## Computed bulk modulus and Debye temperature for crystals that contain gallium

Calculated values of bulk modulus and Debye temperature for 17 crystals that contain gallium are given below. All runs used PBE in CP2K.

| crystal | structure | bulk modulus (GPa) | elastic Debye temperature (K) |
|---|---|---|---|
| GaIn2Sb2As | Imm2 | 42.1 | 217 |
| GaAlAs2 | P3m1 | 63.4 | 347 |
| GaB2PN2 | P3m1 | 194.5 | 808 |
| GaN | zinc blende | 169.2 | 601 |
| AlGaBi2 | R3m | 37.3 | 187 |
| Y2GaAg | P4/mmm | 66.1 | 262 |
| GaCuSi | half-Heusler | 84.0 | 169 |
| Ga4SbAs2P | I-42m | 58.3 | 319 |
| GaAuTe2 | R3m | 43.9 | 140 |
| YGa3 | Cu3Au type | 66.0 | 296 |
| LiGaS2 | R-3m | 56.9 | 427 |
| AlGaInP3 | Imm2 | 71.5 | 393 |
| GaIn2Sb2N | P3m1 | 47.8 | 208 |
| Ti2AlGa | Cmmm | 114.7 | 482 |
| GaBP2 | P3m1 | 103.2 | 605 |
| GaCd2Ni3 | P4/mmm | 118.8 | 293 |
| SrLi3GaTe4 | P-43m | 30.2 | 162 |

- The table showed a tendency for the Debye temperature to be higher in crystals whose bulk modulus was higher.
- GaCuSi and LiGaS2 were one exception. Although GaCuSi had the higher bulk modulus (84.0 GPa, against 56.9 GPa for LiGaS2), its Debye temperature of 169 K was lower than the 427 K of LiGaS2.
- Another exception was found for GaCd2Ni3 and AlGaInP3. GaCd2Ni3 showed a higher bulk modulus than AlGaInP3, 118.8 GPa against 71.5 GPa, while its Debye temperature was lower, 293 K against 393 K.
- Of the crystals in the table, GaB2PN2 had the highest bulk modulus (194.5 GPa) and SrLi3GaTe4 the lowest bulk modulus (30.2 GPa).